Here we look at 11 point defects in crystals that contain aluminium. Their maximum atomic spin moment and gap between filled and empty levels were calculated with HSE06 in the unnamed code and are given in the table. The geometries were not relaxed in this step, but earlier with r2SCAN.

| crystal | crystal structure | defect | max. spin moment of an atom (μB) | gap between filled and empty levels (eV) |
|---|---|---|---|---|
| Al2Ru | Fddd | 12.5% Mn | 3.00 | 0.22 |
| Mg2AlAgTe4 | I-42m | Ti-doped, cell of 40 atoms | 0.98 | 2.26 |
| Al2Ga2SnO8 | C2/m | Al vacancy, cell of 38 atoms | 0.70 | 1.34 |
| Sc3Al2GaN6 | R3 | Sc vacancy, cell of 23 atoms | 0.62 | 0.46 |
| Sc2AlGaO6 | R3 | Al vacancy, cell of 39 atoms | 0.53 | 1.61 |
| AlGa2In3N6 | Cm | Hg-doped, cell of 36 atoms | 0.33 | 0.22 |
| Al2GaN3 | P3m1 | Cd-doped, cell of 48 atoms | 0.25 | 0.00 |
| LaAlO3 | R-3c | 12.5% Pb | 0.24 | 1.29 |
| Sc3AlIn2N6 | P31m | N interstitial, cell of 37 atoms | 0.23 | 1.57 |
| YAlO3 | R32 | Ge-doped, cell of 40 atoms | 0.19 | 1.43 |
| Al2O3 | R3m | Zn-doped, cell of 35 atoms | 0.14 | 0.00 |

Sorting by maximum atomic spin moment leaves the gap between filled and empty levels without a clear pattern. Al2Ru with 12.5% Mn has the largest maximum atomic spin moment here, 3.00 μB, while Zn-doped Al2O3 has the smallest maximum atomic spin moment, 0.14 μB.